Computed substitution energy and density of states near the Fermi level for a set of cobalt-doped crystals

Below are 16 cobalt-doped crystals with their substitution energy and density of states near the Fermi level. All values were calculated with PBEsol using GPAW.

```
crystal     crystal structure                                                                defect  substitution energy (eV)  DOS within 0.4 eV of the Fermi level (states/eV per atom)
Fe2B                   I4/mcm                                            Co-doped, cell of 24 atoms                       0.1                                                       0.87
In2Ni                  I4/mcm                                            Co-doped, cell of 24 atoms                       0.4                                                       0.52
Al4CuRu                  I422                                            Co-doped, cell of 24 atoms                       0.2                                                       0.49
LiGa2Pd               Heusler                                            Co-doped, cell of 32 atoms                       0.9                                                       0.27
Al5Cu                    Cmmm                                            Co-doped, cell of 36 atoms                      -0.5                                                       0.38
BaPd2As2               I4/mmm                                            Co-doped, cell of 25 atoms                       0.8                                                       0.56
MgAl2Cu                  Cmcm                                            Co-doped, cell of 32 atoms                      -0.4                                                       0.32
Li4NiHg2Sn                R3m                                            Co-doped, cell of 32 atoms                       0.8                                                       0.39
PdSe2                    Pa-3                                            Co-doped, cell of 24 atoms                      -0.2                                                       0.58
BaCu2As2               I4/mmm                                            Co-doped, cell of 25 atoms                      -0.2                                                       0.47
NiSi2                  I4/mmm  Co-doped, −0.75% biaxial strain in the (001) plane, cell of 24 atoms                      -0.7                                                       0.26
SrPdPtAs2                Cmme                                            Co-doped, cell of 30 atoms                       0.4                                                       0.51
CrFeB4                  P-6m2                                            Co-doped, cell of 24 atoms                       0.3                                                       0.48
Cu                        fcc                                            Co-doped, cell of 27 atoms                       0.6                                                       0.39
LiPd2Sn               Heusler                                            Co-doped, cell of 32 atoms                       1.4                                                       0.44
MnB2                   P6/mmm                                            Co-doped, cell of 24 atoms                       1.2                                                       0.36
```

Here density of states near the Fermi level and substitution energy vary without a clear connection. The 3 crystals that contain boron have a mean density of states near the Fermi level of 0.57 states/eV per atom, the others one of 0.43 states/eV per atom.